## Computed volume per atom and band gap for a set of crystals of space group P4_2/nmc

Calculations with PBE in the unnamed code gave the volume per atom and band gap of the 7 crystals of space group P4_2/nmc shown below.

```
crystal  volume per atom (Å³)  band gap (eV)
CO2                       9.1           3.93
TiO2                     10.2           2.54
HfO2                     11.4           4.67
ZrO2                     11.6           4.04
Ge2N                     16.0           0.00
Mg2Se                    27.5           0.00
YZr2                     28.8           0.00
```

- Down the group, the band gap rises at every step: TiO2 2.54 eV, ZrO2 4.04 eV, HfO2 4.67 eV.
- A larger band gap generally goes with a smaller volume per atom.
- HfO2 and CO2 depart from this. HfO2 has the larger band gap (4.67 eV against 3.93 eV), yet its volume per atom is larger (11.4 Å³ against 9.1 Å³).
- Another case concerns ZrO2 and TiO2. The band gap is larger for ZrO2 (4.04 eV versus 2.54 eV), and yet the volume per atom of ZrO2 (11.6 Å³) is larger than that of TiO2 (10.2 Å³).
- Crystals that contain oxygen, 4 in number, show a mean band gap of 3.79 eV, while the others show 0.00 eV.